### Density and volume per atom of crystals that contain palladium

Values for density and volume per atom of 9 crystals that contain palladium come from r2SCAN calculations run in VASP 6.6.1. Mean atomic mass comes straight from the formula, not from the calculations.

\begin{tabular}{lrrrr}
\hline
crystal & structure & density (g/cm³) & mean atomic mass (u) & volume per atom (Å³) \\
\hline
AuPdBi8 & C222 & 11.21 & 197.5 & 29.26 \\
HgPdPtTe3 & C2/m & 9.68 & 147.5 & 25.31 \\
Sr2AlPd2 & Fdd2 & 5.58 & 83.0 & 24.72 \\
SrPd2 & cubic Laves & 8.19 & 100.2 & 20.30 \\
CuAuPdSn & Pmm2 & 12.31 & 121.4 & 16.38 \\
AgAuPd2 & Heusler & 13.22 & 129.4 & 16.26 \\
Pd5Pt3Si8 & Pm & 9.34 & 83.9 & 14.92 \\
NiPdIrRuSi8 & P2/m & 6.41 & 56.9 & 14.75 \\
NiPdSi & Amm2 & 8.38 & 64.4 & 12.76 \\
\hline
\end{tabular}

The volume per atom ranges from 12.76 Å³ for NiPdSi to 29.26 Å³ for AuPdBi8. The volume per atom and the mean atomic mass tend to move together: larger volume per atom, higher mean atomic mass. Sr2AlPd2 and AgAuPd2 go against this: Sr2AlPd2 has the larger volume per atom (24.72 Å³ vs 16.26 Å³), yet its mean atomic mass is lower (83.0 u vs 129.4 u).